For 10 films with (11-20) faces, the surface energy and mean nearest-neighbour distance were calculated with PET-OMat-S using UPET. The results are given in the table.

| crystal | crystal structure | film | surface energy (J/m²) | mean nearest-neighbour distance (Å) |
|---|---|---|---|---|
| GaInP2(11-20) | R-3m | 7.6 Å | 0.39 | 2.451 |
| ZrTiN2(11-20) | R-3m | 9.3 Å | 2.34 | 2.094 |
| CoCu(11-20) | WC type | 9.9 Å | 1.96 | 2.404 |
| SrGe2(11-20) | CdI2 type | 6.2 Å | 0.60 | 2.836 |
| AlB2AsP2(11-20) | P3m1 | 5.2 Å | 0.96 | 2.020 |
| GaInAs2(11-20) | P3m1 | 10.3 Å | 0.39 | 2.526 |
| Ta2C(11-20) | CdI2 type | 7.7 Å | 3.29 | 2.135 |
| SiSnC2(11-20) | P3m1 | 8.4 Å | 1.57 | 1.954 |
| CoTe(11-20) | NiAs type | 7.9 Å | 0.56 | 2.504 |
| CdPbTe2(11-20) | R-3m | 4.5 Å | 0.08 | 2.875 |

A larger mean nearest-neighbour distance is mostly accompanied by a lower surface energy in this table. Ta2C(11-20) and SiSnC2(11-20) do not follow this trend. Ta2C(11-20) has the larger mean nearest-neighbour distance (2.135 Å against 1.954 Å), but its surface energy is higher (3.29 J/m² against 1.57 J/m²).